For 6 films that contain tellurium, the surface energy and electron affinity were calculated with PBE+D3, using SIESTA, and the results are collected in the following table.

| crystal | crystal structure | film | surface energy (J/m²) | electron affinity (eV) |
|---|---|---|---|---|
| ZnTe(10-10) | wurtzite | 11.3 Å | 0.4 | 3.4 |
| Mg2Zn3Te5(010) | R3m | 8.7 Å | 0.4 | 3.2 |
| MgZnTe2(11-20) | P3m1 | 4.4 Å | 0.4 | 2.7 |
| ZnCdTeSe(11-20) | R3m | 4.3 Å | 0.4 | 3.4 |
| ZnHg2Te3(010) | Imm2 | 13.8 Å | 0.3 | 4.0 |
| CdHgTeS(11-20) | R3m | 4.4 Å | 0.3 | 3.7 |

On the whole, the crystals with the higher surface energy are those with the smaller electron affinity. The electron affinity is largest for ZnHg2Te3(010), at 4.0 eV, and smallest for MgZnTe2(11-20), at 2.7 eV.